The table lists elastic constant C12, maximum zone-centre phonon frequency without LO shift, Poisson's ratio and density for 12 crystals that contain calcium. I calculated every value with LDA, running CP2K 2026.2. Since LDA usually gives slightly smaller volumes than measured, the densities come out slightly too high.

```
crystal     structure  C12 (GPa)  max. phonon at Γ, no LO shift (cm⁻¹)  Poisson's ratio  density (g/cm³)
Ca6BiSbN2       Fm-3m         25                                 436.4            0.160             4.55
Ca6PbBiN2       Fm-3m         30                                 408.8            0.190             5.12
Ca6SnBiN2       Fm-3m         31                                 411.0            0.193             4.48
Ca4Sb2O        I4/mmm         26                                 379.4            0.221             4.14
Ca4Bi2O        I4/mmm         26                                 352.2            0.224             5.67
CaB6            Pm-3m          6                                1315.0            0.264             2.54
Ca3Al           Fm-3m         24                                 200.6            0.269             2.07
Rb2Ca2SbAs       P4mm          6                                 219.6            0.286             3.50
CaPbO3            R-3        116                                 557.0            0.313             7.12
Ca2PBr          P-6m2         46                                 248.8            0.364             2.64
CaIn2O4        spinel        126                                 597.0            0.372             5.65
Ca2PCl           P3m1         24                                 280.1            0.397             2.26
```

On the whole, the density rises with the elastic constant C12 in this table. Ca2PBr and Ca6BiSbN2 go the other way. The elastic constant C12 is 46 GPa for Ca2PBr and 25 GPa for Ca6BiSbN2, so higher for Ca2PBr, but the density of Ca2PBr is lower, 2.64 g/cm³ against 4.55 g/cm³. Taking the 4 crystals that contain oxygen, the mean elastic constant C12 is 74 GPa, against 24 GPa for the rest.